# Films with (001) faces: minimum direct gap and ionisation energy

The minimum direct gap and ionisation energy of 7 films with (001) faces were calculated with VASP at the MS2 level and are collected in the table. Relaxation of the structures had been done with r2SCAN ahead of these runs.

```
crystal      crystal structure    film  minimum direct gap (eV)  ionisation energy (eV)
TaVO5(001)              P2_1/m  12.4 Å                    0.983                   5.991
RbCl(001)            rock salt   6.7 Å                    5.291                   6.175
CaI2(001)                 Pnnm  13.7 Å                    4.209                   6.345
BiPO4(001)                Cmcm  10.8 Å                    4.158                   7.355
HfO2(001)                 Pbca   5.0 Å                    3.515                   7.473
ZrGeO4(001)             I4_1/a   5.3 Å                    4.213                   7.531
Ta2O5(001)                C2/c   8.0 Å                    3.243                   8.479
```

Knowing the minimum direct gap of a crystal here says little about its ionisation energy. Ta2O5(001) has the highest ionisation energy in the table (8.479 eV), and TaVO5(001) the lowest ionisation energy (5.991 eV).